This memo covers 8 crystals that contain hydrogen. For each one the table gives the band gap, mean nearest-neighbour distance and density of states near the Fermi level, calculated with PBEsol in Quantum ESPRESSO 7.5.

| crystal | structure | band gap (eV) | mean nearest-neighbour distance (Å) | DOS within 0.2 eV of the Fermi level (states/eV per atom) |
|---|---|---|---|---|
| Tl4NiPtH4 | P4/mmm | 0.0 | 1.96 | 0.2 |
| ScH2 | fluorite | 0.0 | 2.05 | 0.2 |
| VAlHN2 | P-6m2 | 0.0 | 1.82 | 0.3 |
| Zn2AgH3O | P4/mmm | 0.0 | 1.98 | 0.1 |
| Ag2H | CdI2 type | 0.0 | 2.12 | 0.1 |
| HfH2 | I4/mmm | 0.0 | 2.03 | 0.2 |
| Cs2AlAgH6 | Fm-3m | 0.0 | 2.10 | 0.0 |
| V2H | C2/m | 0.0 | 1.77 | 0.7 |

Sorting the table by mean nearest-neighbour distance puts most crystals in roughly the reverse order by density of states near the Fermi level, so a larger mean nearest-neighbour distance usually means a lower density of states near the Fermi level. Not every crystal fits. Compared with Zn2AgH3O, ScH2 has a larger mean nearest-neighbour distance (2.05 Å versus 1.98 Å) but a higher density of states near the Fermi level (0.2 states/eV per atom versus 0.1 states/eV per atom). Some of these crystals exist only on paper, and calculations like these do not show which of them can be made.